For 7 crystals that contain sulfur we calculated the density, density of states near the Fermi level and volume per atom with r2SCAN in VASP, and the table collects those values.

| crystal | density (g/cm³) | DOS within 0.2 eV of the Fermi level (states/eV per atom) | volume per atom (Å³) |
|---|---|---|---|
| WMoS6 (P4/mmm) | 3.9 | 0.62 | 25.34 |
| ZnPbS2 (P4mm) | 6.0 | 0.08 | 23.42 |
| CdHg2SnS4 (Pmmm) | 7.3 | 0.17 | 21.60 |
| Cd3PbS4 (Pm-3m) | 6.4 | 0.11 | 21.94 |
| TiMoS4 (Cmmm) | 3.9 | 0.70 | 19.07 |
| VGaS2 (R-3m) | 4.3 | 0.51 | 17.91 |
| VPbS3 (cubic perovskite) | 5.8 | 0.59 | 20.17 |

Take the 3 crystals that contain lead. Their mean density is 6.1 g/cm³. For the remaining crystals it's 4.8 g/cm³. If you sort by density of states near the Fermi level, the density mostly goes down, so a higher density of states near the Fermi level tends to come with a lower density. Not every crystal fits, though. CdHg2SnS4 has a density of states near the Fermi level of 0.17 states/eV per atom against 0.08 states/eV per atom for ZnPbS2, but its density, at 7.3 g/cm³, is higher than the 6.0 g/cm³ of ZnPbS2.